**A table of mean nearest-neighbour distance and density for crystals that contain tin**

For 10 crystals that contain tin, we calculated the mean nearest-neighbour distance and density with MACE-MPA-0 in MACE, and the results are gathered in the table below. The mean atomic mass comes straight from the formula. It is not an output of the calculations.

| crystal | structure | mean nearest-neighbour distance (Å) | density (g/cm³) | mean atomic mass (u) |
|---|---|---|---|---|
| Zn3AlPt3Sn | Amm2 | 2.6111 | 12.2 | 115.88 |
| SnBi | Cmce | 3.2222 | 9.0 | 163.84 |
| GeSn2Pb5 | Pmm2 | 2.8434 | 7.3 | 168.26 |
| HfTiSn2O6 | Fm-3m | 2.1570 | 7.0 | 55.98 |
| Ge4SnC5 | I-4m2 | 2.0199 | 6.0 | 46.93 |
| Zn4SiSnO8 | P2/m | 1.9393 | 5.9 | 38.31 |
| SiGe2Sn | P6_3mc | 2.4833 | 4.7 | 73.01 |
| Ca2FeSnO6 | P4/mmm | 2.0827 | 4.6 | 35.07 |
| FeCu2SnS4 | Fmm2 | 2.3241 | 4.4 | 53.74 |
| Si3SnC4 | Amm2 | 1.9276 | 4.4 | 31.38 |

For SnBi the mean nearest-neighbour distance is 3.2222 Å. No crystal in the table goes above that. For Si3SnC4 it is 1.9276 Å, and none goes below. There is a trend here. As the mean nearest-neighbour distance goes up, the mean atomic mass tends to go up too. Expect some exceptions. Not every pair follows the trend. For SnBi the mean nearest-neighbour distance is 3.2222 Å and the mean atomic mass is 163.84 u. For GeSn2Pb5 they are 2.8434 Å and 168.26 u. So SnBi has the larger mean nearest-neighbour distance, but its mean atomic mass is lower.